Computed mean nearest-neighbour distance, band gap and formation energy for a set of crystals of space group I-4m2 that contain selenium

The following table holds the mean nearest-neighbour distance, band gap and formation energy of 10 crystals of space group I-4m2 that contain selenium. The values come from calculations in GPAW 26.7.0 with PBE.

```
crystal,mean nearest-neighbour distance (Å),band gap (eV),formation energy (eV/atom)
GeBi2Te2Se2,2.94,0.000,-0.12
ScGeSbSe4,2.75,0.000,-0.67
CaZrAu2Se4,2.74,0.000,-0.79
Ge4TeSeS2,2.72,0.000,-0.14
Cd2HgSe3,2.69,0.000,-0.50
MgCd2Se3,2.64,1.088,-0.84
BeCd2Te2Se,2.60,0.932,-0.44
ZnCd2Se3,2.59,0.623,-0.65
Zn2HgSe2S,2.48,0.379,-0.56
Zn2CdSe2S,2.47,0.995,-0.69
```

Averaged over the 5 crystals that contain cadmium, the band gap is 0.728 eV. For the remaining crystals it is 0.076 eV. Crystals with a larger band gap tend to have a smaller mean nearest-neighbour distance. Compared with Zn2HgSe2S, MgCd2Se3 has a larger band gap (1.088 eV against 0.379 eV) but a mean nearest-neighbour distance that is larger (2.64 Å against 2.48 Å). This pair runs against the tendency.